**Table of mean nearest-neighbour distance and surface energy for films that contain scandium**

Using MACE with MACE-MPA-0, we calculated the mean nearest-neighbour distance and surface energy of 14 films that contain scandium. The table summarises these values.

| crystal | crystal structure | film | mean nearest-neighbour distance (Å) | surface energy (J/m²) |
|---|---|---|---|---|
| ScS(110) | rock salt | 3.6 Å | 2.496 | 0.878 |
| Sc3Al2N5(010) | Immm | 8.9 Å | 2.097 | 1.102 |
| MgScGaO4(11-20) | R3m | 8.2 Å | 1.956 | 1.098 |
| Y2ScInN4(100) | I-4m2 | 9.6 Å | 2.267 | 0.904 |
| Y2Sc3N5(010) | Immm | 7.0 Å | 2.276 | 1.185 |
| Sc2InN3(001) | Immm | 14.4 Å | 2.191 | 2.614 |
| Sc2AlGaN4(110) | P4/mmm | 6.5 Å | 2.077 | 0.910 |
| ScTaN2(11-20) | P6_3/mmc | 4.6 Å | 2.061 | 2.410 |
| ScTiN2(010) | Pmmn | 8.8 Å | 2.113 | 1.454 |
| ScAsO4(110) | I4_1/amd | 9.7 Å | 1.789 | 0.733 |
| Sc3AlN4(11-20) | R-3m | 6.3 Å | 1.989 | 2.125 |
| ScAlO3(001) | Pnma | 7.4 Å | 1.920 | 1.591 |
| ScNb2VB4(010) | Amm2 | 8.3 Å | 2.058 | 2.734 |
| ScTaFe(110) | Fmmm | 4.5 Å | 2.370 | 1.734 |

The surface energy ranges from 0.733 J/m² for ScAsO4(110) up to 2.734 J/m² for ScNb2VB4(010). For this set of crystals, the surface energy and the mean nearest-neighbour distance vary without any clear link between them.